# Computed values of mean nearest-neighbour distance and surface energy for films with (0001) faces

I used UPET 0.3.1 with PET-OMat-S to calculate the mean nearest-neighbour distance and surface energy for 7 films with (0001) faces. The table gives the values I obtained.

| crystal | crystal structure | film | mean nearest-neighbour distance (Å) | surface energy (J/m²) |
|---|---|---|---|---|
| Co3W(0001) | P6_3/mmc | 8.2 Å | 2.448 | 2.63 |
| Rh(0001) | hcp | 19.5 Å | 2.684 | 2.03 |
| Zr(0001) | hcp | 15.5 Å | 3.157 | 1.83 |
| CrW4(0001) | R-3m | 4.5 Å | 2.486 | 3.58 |
| TiZnO3(0001) | R-3 | 9.2 Å | 1.902 | 0.51 |
| FeRu3(0001) | P6_3/mmc | 8.3 Å | 2.507 | 2.36 |
| Hf(0001) | hcp | 17.7 Å | 3.107 | 1.84 |

The surface energy ranges from 0.51 J/m² for TiZnO3(0001) to 3.58 J/m² for CrW4(0001). I could not find any clear relation between the mean nearest-neighbour distance and the surface energy in this table.